Calculated effective electron mass and mean nearest-neighbour distance for crystals of space group R-3m

For 9 crystals of space group R-3m we have calculated the effective electron mass and mean nearest-neighbour distance with PBEsol+D3(BJ), and the runs were done in GPAW 26.7.0. The results are tabulated below.

```json
[
  {"crystal": "B6O", "electron mass (mₑ)": 0.34, "mean nearest-neighbour distance (Å)": 1.567},
  {"crystal": "Cs2BrCl", "electron mass (mₑ)": 0.37, "mean nearest-neighbour distance (Å)": 3.433},
  {"crystal": "K2BrCl", "electron mass (mₑ)": 0.39, "mean nearest-neighbour distance (Å)": 3.101},
  {"crystal": "LiGaO2", "electron mass (mₑ)": 0.40, "mean nearest-neighbour distance (Å)": 2.041},
  {"crystal": "NaInCl4", "electron mass (mₑ)": 0.43, "mean nearest-neighbour distance (Å)": 2.621},
  {"crystal": "LiAlO2", "electron mass (mₑ)": 0.52, "mean nearest-neighbour distance (Å)": 1.957},
  {"crystal": "AgHF2", "electron mass (mₑ)": 0.54, "mean nearest-neighbour distance (Å)": 1.464},
  {"crystal": "NaICl2", "electron mass (mₑ)": 0.87, "mean nearest-neighbour distance (Å)": 2.692},
  {"crystal": "LiICl2", "electron mass (mₑ)": 1.28, "mean nearest-neighbour distance (Å)": 2.349}
]
```

Mean nearest-neighbour distance runs from 1.464 Å for AgHF2 up to 3.433 Å for Cs2BrCl. Sorting by mean nearest-neighbour distance does not bring the effective electron mass into any recognisable order here.